Crystals that contain iron: maximum atomic spin moment and density of states near the Fermi level

This section treats 15 crystals that contain iron. The table gives their maximum atomic spin moment and density of states near the Fermi level, each computed with PBEsol in VASP.

```
crystal	structure	max. spin moment of an atom (μB)	DOS within 0.2 eV of the Fermi level (states/eV per atom)
SmFeNiSn2	I-4m2	5.4	2.6
TbLuFe4	F-43m	6.1	1.9
FeCo3Ni	R3m	2.3	1.2
MnFe3	Pmma	2.2	1.2
In2Fe3Mo3	R-3m	2.1	1.0
FePt	I4_1/amd	2.8	0.9
InFePb	Ima2	2.2	0.9
GaFe	P2_13	2.0	0.8
Fe5Co2PdPt2	P4/mmm	2.9	0.7
Mg2Fe3Co3C2	P4mm	1.4	0.7
YFeO3	cubic perovskite	2.2	0.5
Sr2FeCuO6	Fm-3m	2.4	0.4
NaLaTaFeO6	F-43m	0.9	0.4
TaFeSn2O6	P4/mmm	2.8	0.3
MnIn2FeO6	P-6m2	3.9	0.2
```

The maximum atomic spin moment does not follow the density of states near the Fermi level in any evident way here. The 5 crystals that contain oxygen have a mean density of states near the Fermi level of 0.4 states/eV per atom, the others one of 1.2 states/eV per atom. Among these crystals, SmFeNiSn2 has the highest density of states near the Fermi level, 2.6 states/eV per atom, and MnIn2FeO6 the lowest, 0.2 states/eV per atom.

Whether every crystal considered here can be made lies beyond what such calculations show. A few exist only on paper.